Each row of the table below is one of 14 point defects in crystals that contain copper. The columns give the density of states near the Fermi level and maximum shift of a host atom, which we calculated with PBE in GPAW 26.7.0.

| crystal | crystal structure | defect | DOS within 0.4 eV of the Fermi level (states/eV per atom) | max. shift of a host atom (Å) |
|---|---|---|---|---|
| BaGa4Cu3 | P4/mmm | Ba interstitial, cell of 33 atoms | 0.361 | 1.55 |
| MgCuAs | P4/nmm | As interstitial, cell of 25 atoms | 0.133 | 0.64 |
| Al2Cu | CdI2 type | Cu interstitial, cell of 28 atoms | 0.271 | 0.31 |
| TiCu | P4/nmm | Ti vacancy, cell of 31 atoms | 0.732 | 0.23 |
| Mn2CoCuSb2 | R3m | Co vacancy, cell of 23 atoms | 0.390 | 0.14 |
| ZrCuSiAs | P4/nmm | Si-on-Cu antisite, cell of 32 atoms | 0.316 | 0.14 |
| MgCu2 | cubic Laves | Cu-on-Mg antisite, cell of 24 atoms | 0.367 | 0.13 |
| Be4AlCu | Imm2 | Be vacancy (12-fold site), −4.5% biaxial strain in the (110) plane, cell of 35 atoms | 0.186 | 0.10 |
| Cu3Au | Cu3Au type | Au-on-Cu antisite, cell of 32 atoms | 0.304 | 0.08 |
| AlCu | R-3m | Al-on-Cu antisite, cell of 32 atoms | 0.319 | 0.08 |
| MgZrCu2C2 | P4/mmm | Mg-on-Zr antisite, cell of 24 atoms | 0.435 | 0.06 |
| TaCu | R-3m | Cu-on-Ta antisite, cell of 32 atoms | 0.732 | 0.06 |
| Cu | fcc | H interstitial, cell of 28 atoms | 0.294 | 0.04 |
| ZnCu3 | P-6m2 | Cu vacancy (next to 9 Cu and 3 Zn), cell of 35 atoms | 0.308 | 0.03 |

In this set of crystals, the maximum shift of a host atom told us little about the density of states near the Fermi level. We saw no clear pattern between them.